## Calculated transverse speed of sound and Poisson's ratio of crystals that contain tellurium

The following table gives transverse speed of sound and Poisson's ratio for each of 11 crystals that contain tellurium, as calculated at the SevenNet-0+D3(BJ) level in SevenNet.

\begin{tabular}{lrrr}
\hline
crystal & structure & transverse speed of sound (km/s) & Poisson's ratio \\
\hline
MgHgTe2 & P3m1 & 1.223 & 0.398 \\
Sc2Sb2Te5Se & R3m & 1.491 & 0.356 \\
SrTeO3 & P2\_1/m & 1.956 & 0.299 \\
InCdBiTe & R3m & 1.147 & 0.400 \\
Sr2CdTeO6 & C2/m & 2.305 & 0.371 \\
MgCdHg2Te4 & Pc & 1.109 & 0.407 \\
Zn2CdHgTe2Se2 & Cmm2 & 1.372 & 0.390 \\
Ga4GeSb2Te & Fmm2 & 1.580 & 0.353 \\
InCdAsTe & R3m & 1.413 & 0.376 \\
ZnCdTe2 & Cm & 1.390 & 0.383 \\
RbK3Na4Te4 & P-43m & 1.043 & 0.405 \\
\hline
\end{tabular}

Of all entries, RbK3Na4Te4 shows the lowest transverse speed of sound, 1.043 km/s, and Sr2CdTeO6 the highest, 2.305 km/s. The transverse speed of sound and the Poisson's ratio tend to move in opposite directions: a higher transverse speed of sound usually comes with a lower Poisson's ratio. Against this trend, Sr2CdTeO6 has a higher transverse speed of sound than Ga4GeSb2Te (2.305 km/s versus 1.580 km/s), and still the Poisson's ratio of Sr2CdTeO6 is higher: 0.371 against 0.353.

It should be kept in mind that these calculations do not establish whether each crystal can actually be made. Some are known only as computed structures.